Below you'll find the Young's modulus and elastic constant C44 of 11 crystals of space group P-3m1. Everything was calculated in UPET at the PET-OMat-S level.

```
crystal      Young's modulus (GPa)  C44 (GPa)
Ti2AlN3                     431.32     176.47
HfTi2CN2                    404.39     172.17
Ti2NbVCr2N6                 325.65     150.72
Sc2AlN3                     336.05     128.66
Zr3HfAl4N8                  368.05     112.61
LuScMn2O6                   182.25      96.33
Mg4CdCoO6                   205.08      65.40
Ti3Al2Mo                    134.18      46.25
NaIrS2                       94.84      23.29
SrMg2Bi2                     50.03      21.61
Ni2HgSe3                     46.13      10.44
```

Ti2AlN3 has the highest elastic constant C44 here, 176.47 GPa. At the other end is Ni2HgSe3, with 10.44 GPa. Roughly speaking, crystals with a higher elastic constant C44 tend to have a higher Young's modulus too. Ti2NbVCr2N6 and Zr3HfAl4N8 don't follow the trend. The elastic constant C44 of Ti2NbVCr2N6 is 150.72 GPa, that of Zr3HfAl4N8 112.61 GPa, yet Ti2NbVCr2N6 has the lower Young's modulus: 325.65 GPa against 368.05 GPa. The 5 crystals that contain nitrogen have a mean elastic constant C44 of 148.13 GPa, the rest 43.89 GPa.